Minimum optical phonon frequency and maximum zone-centre phonon frequency without LO shift across crystals that contain cobalt

We calculate the minimum optical phonon frequency and maximum zone-centre phonon frequency without LO shift of 10 crystals that contain cobalt with MACE-MPA-0, using MACE 0.3.16, and collect the results below. The formula alone sets the mean atomic mass, so this column is not a calculated result.

```
crystal      structure  mean atomic mass (u)  min. optical phonon at Γ (cm⁻¹)  max. phonon at Γ, no LO shift (cm⁻¹)
Y2TiCoO6        P4/mmm                 38.06                          -148.78                                 677.9
VCo2Pt2Ge        P-6m2                105.27                           -26.37                                 236.4
AlCo2AgTe4       I-42m                 95.39                            51.25                                 283.2
InCo3CuAg         P3m1                 77.17                            68.11                                 216.2
Ti2Co7Mo4          R3m                 68.62                            77.63                                 288.1
Fe2CoNi2Pt3       Pmmm                109.16                            88.05                                 240.3
FeCoCuPb         F-43m                 96.38                            94.87                                 165.8
CoNiPtRu          Pmmm                103.44                           102.55                                 209.6
CoRu7           P4/mmm                 95.80                           115.51                                 176.9
Co2RuMo         P4/mmm                 78.72                           121.78                                 202.7
```

- The maximum zone-centre phonon frequency without LO shift ranges from 165.8 cm⁻¹ for FeCoCuPb up to 677.9 cm⁻¹ for Y2TiCoO6.
- A higher maximum zone-centre phonon frequency without LO shift usually goes with a lower minimum optical phonon frequency in this set.
- The trend fails for Ti2Co7Mo4 against VCo2Pt2Ge: Ti2Co7Mo4 leads in maximum zone-centre phonon frequency without LO shift (288.1 cm⁻¹ against 236.4 cm⁻¹), but its minimum optical phonon frequency is higher (77.63 cm⁻¹ against -26.37 cm⁻¹).
- The pair of Fe2CoNi2Pt3 and InCo3CuAg likewise runs against the trend. Although Fe2CoNi2Pt3 has a higher maximum zone-centre phonon frequency without LO shift (240.3 cm⁻¹, against 216.2 cm⁻¹), its minimum optical phonon frequency is higher, at 88.05 cm⁻¹ compared with 68.11 cm⁻¹ for InCo3CuAg.

The phonon table reports each imaginary frequency with a minus sign. This signals that the structure, in this form, is not stable. Calculations of this kind do not show whether all of these crystals can be made, and some of them exist only on paper.